A computational survey of minimum direct gap, formation energy and maximum zone-centre phonon frequency without LO shift in crystals that contain oxygen

I calculated the minimum direct gap, formation energy and maximum zone-centre phonon frequency without LO shift of 7 crystals that contain oxygen with PBEsol in the unnamed plane-wave code and list the results in the table below.

```
crystal	minimum direct gap (eV)	formation energy (eV/atom)	max. phonon at Γ, no LO shift (cm⁻¹)
AgAuO (Cmme)	0.55	0.00	592.60
MgHfO3 (P4mm)	2.33	-2.87	646.08
AlGaIn2O6 (P-6m2)	2.12	-2.06	715.33
SrHfTiSnO6 (Pmm2)	2.58	-2.87	787.82
TiGeO4 (Pmn2_1)	1.65	-2.43	804.76
Sr2HfTiO6 (I4/m)	2.81	-3.33	817.10
WO3 (P4/ncc)	1.07	-2.20	1058.76
```

I observe a tendency for the formation energy to decrease as the minimum direct gap increases, with some exceptions. An exception: AlGaIn2O6 has a larger minimum direct gap than TiGeO4 (2.12 eV against 1.65 eV), yet its formation energy of −2.06 eV/atom is higher than the −2.43 eV/atom of TiGeO4. In terms of formation energy, AgAuO (0.00 eV/atom) and Sr2HfTiO6 (−3.33 eV/atom) mark the two ends of the set.